## Crystals that contain tungsten: volume per atom and formation energy

Listed here are 19 crystals that contain tungsten together with their volume per atom and formation energy, each obtained from a PBEsol calculation in VASP 6.6.1.

| crystal | volume per atom (Å³) | formation energy (eV/atom) |
|---|---|---|
| Ta2Nb2WMoP6 (Amm2) | 15.1 | -0.91 |
| WAs2 (Cmc2_1) | 16.8 | -0.05 |
| W5MoN6 (P3m1) | 11.6 | -0.25 |
| HfWO5 (C2/m) | 14.0 | -2.78 |
| HfW3O8 (C222) | 11.2 | -2.23 |
| Al3In3WO12 (R3) | 11.0 | -2.25 |
| TaNbW2Te8 (Pm) | 25.2 | -0.26 |
| Ti3W (P4/mmm) | 16.1 | 0.05 |
| W2TeO9 (Cmmm) | 14.9 | -1.76 |
| Nb2VW3 (Cmmm) | 15.7 | -0.06 |
| Nb2WMoSi8 (Cmm2) | 13.9 | -0.54 |
| W2SiGeO8 (C2/m) | 9.8 | -2.07 |
| Zr2VW3Si3 (Amm2) | 15.6 | -0.46 |
| TaWO4 (Pmmm) | 11.4 | -2.30 |
| Pt2WTe6 (C2/m) | 25.0 | -0.13 |
| Ta4NbW3C4 (Pm) | 13.1 | -0.44 |
| LaAgW2O8 (C2/m) | 13.6 | -2.31 |
| ZrW9 (P-6m2) | 16.5 | 0.52 |
| TaW2Mo (F-43m) | 16.0 | -0.11 |

The volume per atom ranges from 9.8 Å³ for W2SiGeO8 to 25.2 Å³ for TaNbW2Te8. Crystals with a higher formation energy mostly also have a larger volume per atom. Not every pair follows the pattern. For W5MoN6 and Ta2Nb2WMoP6, the formation energies are -0.25 eV/atom and -0.91 eV/atom, so W5MoN6 has the higher formation energy, yet the volumes per atom are 11.6 Å³ and 15.1 Å³, and the volume per atom of W5MoN6 is the smaller one. For the 3 crystals in the table that contain tellurium, the mean volume per atom comes to 21.7 Å³. The remaining crystals have a mean of 13.8 Å³.